### Calculated volume per atom, formation energy and density for crystals that contain gallium

This table holds the volume per atom, formation energy and density of 6 crystals that contain gallium, calculated with PBE in VASP 6.6.1.

```
crystal         structure  volume per atom (Å³)  formation energy (eV/atom)  density (g/cm³)
Ga2Fe3Co3Ni2         P4mm                 11.80                     -0.1462            8.457
GaInAg2O4           P-6m2                 13.92                     -1.1095            6.922
Y4AlGa3N8             P-4                 14.27                     -0.9758            5.120
Ga2AsP             P2_1/m                 22.51                     -0.2435            4.525
Ga2Sb3As2P3          Imm2                 26.06                     -0.0169            4.763
Al3GaIn4Sb4As4        R3m                 29.85                     -0.2224            4.856
```

Ga2Fe3Co3Ni2 has the highest density in the table, 8.457 g/cm³, and Ga2AsP has the lowest density, 4.525 g/cm³. On the whole, the density is lower where the volume per atom is larger. Al3GaIn4Sb4As4 and Ga2AsP go against this. Al3GaIn4Sb4As4 has the larger volume per atom of the two, 29.85 Å³ compared with 22.51 Å³, but its density, 4.856 g/cm³, is higher than the 4.525 g/cm³ of Ga2AsP. Density is mean atomic mass divided by volume per atom. For Al3GaIn4Sb4As4 the volume per atom is larger than for Ga2AsP, but the mean atomic mass is higher as well, 87.29 u against 61.34 u. This outweighs the volume, so Al3GaIn4Sb4As4 comes out denser. Taking only the 3 crystals that contain arsenic, I get a mean density of 4.715 g/cm³, against 6.833 g/cm³ for all other entries.